Here we list 12 crystals that contain sulfur together with their band gap and formation energy. The values are results of PBEsol calculations that we run in VASP. The column for mean atomic mass comes from the formula alone.

```
crystal              structure  mean atomic mass (u)  band gap (eV)  formation energy (eV/atom)
CsRbS3                  Cmc2_1                    63           1.37                       -0.86
Pb2TeS5                   C2/c                    88           0.43                       -0.14
Mg6Te4SeS                   Cm                    64           0.40                       -0.96
SrS2                      Immm                    51           0.40                       -1.40
Mg3Hg3Se2S4                 Cm                    80           0.40                       -0.70
Ba2FeHgS4               P4/mmm                    82           0.00                       -1.11
LaAlS3        cubic perovskite                    52           0.00                       -1.46
Ge2SnS3                   Immm                    60           0.00                       -0.31
CdAg2SnSe2S2              Aem2                    84           0.00                       -0.24
Zr3HfS8                   Cmmm                    59           0.00                       -1.34
Cd5TeS4                   I4/m                    82           0.00                       -0.44
Ag2GePbS4                 Ama2                    78           0.00                       -0.19
```

Pb2TeS5 shows the highest formation energy in the table, at -0.14 eV/atom, while LaAlS3 has the lowest, at -1.46 eV/atom. Most crystals that have a higher formation energy also show a higher mean atomic mass. One departure is seen for Ge2SnS3, whose formation energy of -0.31 eV/atom is higher than the -1.11 eV/atom of Ba2FeHgS4, while its mean atomic mass of 60 u is lower than the 82 u of Ba2FeHgS4.